This table holds calculated net spin moments per atom for 7 crystals of space group R-3m that contain gallium. The method was PBE+U, run in VASP. Mean atomic mass comes from the chemical formula alone. No calculation was needed for it.

| crystal | net moment per atom (μB) | mean atomic mass (u) |
|---|---|---|
| Mn6GaO8 | 1.788 | 35.2 |
| Gd2Ga6AuSi4 | 1.112 | 80.2 |
| Eu2Ga5Ni12 | 0.711 | 71.4 |
| Ca2GdGa7Ir2 | 0.605 | 92.5 |
| GdAlGa2 | 0.000 | 80.9 |
| Sr3Eu2Ga9 | 0.000 | 85.3 |
| Eu4YGa15 | 0.000 | 87.1 |

3 crystals in the table contain europium. Their mean net spin moment per atom is 0.237 μB. The rest average 0.876 μB. Compare the net spin moment per atom with the mean atomic mass. In most cases the crystal whose net spin moment per atom is larger has the lower mean atomic mass. Ca2GdGa7Ir2 is an exception. Its net spin moment per atom is larger than that of GdAlGa2 (0.605 μB against 0.000 μB). Yet its mean atomic mass is higher: 92.5 u against 80.9 u.